# Electron affinity and ionisation energy of films with (10-11) faces: calculated values

Below are calculated values of electron affinity and ionisation energy for 10 films with (10-11) faces. All calculations used PBEsol in GPAW.

```
crystal          crystal structure              film  electron affinity (eV)  ionisation energy (eV)
GeO2(10-11)                 P3_121             6.9 Å                   6.026                    7.74
TiZnO3(10-11)                  R-3             8.4 Å                   3.979                    6.74
Al2S3(10-11)                  R-3c             5.0 Å                   4.262                    6.16
Ga2Se3(10-11)                 R-3c             8.0 Å                   5.021                    5.77
Sc2O3(10-11)                  R-3c             4.4 Å                   1.984                    5.01
Si(10-11)                      R-3  10.4 Å, H-capped                   3.934                    4.31
SrZn2Sb2(10-11)              P-3m1            10.4 Å                   3.892                    4.19
Ta2VN3(10-11)                P-62m             4.8 Å                   4.006                    4.06
Na3Sb(10-11)              P6_3/mmc             8.3 Å                   2.451                    2.79
La2O3(10-11)                 P-3m1             8.9 Å                   1.007                    2.36
```

The electron affinity is largest for GeO2(10-11), at 6.026 eV, and smallest for La2O3(10-11), at 1.007 eV. Crystals with a higher ionisation energy mostly have a larger electron affinity as well. Sc2O3(10-11) departs from the tendency relative to Ta2VN3(10-11): a higher ionisation energy (5.01 eV against 4.06 eV) with a smaller electron affinity (1.984 eV against 4.006 eV).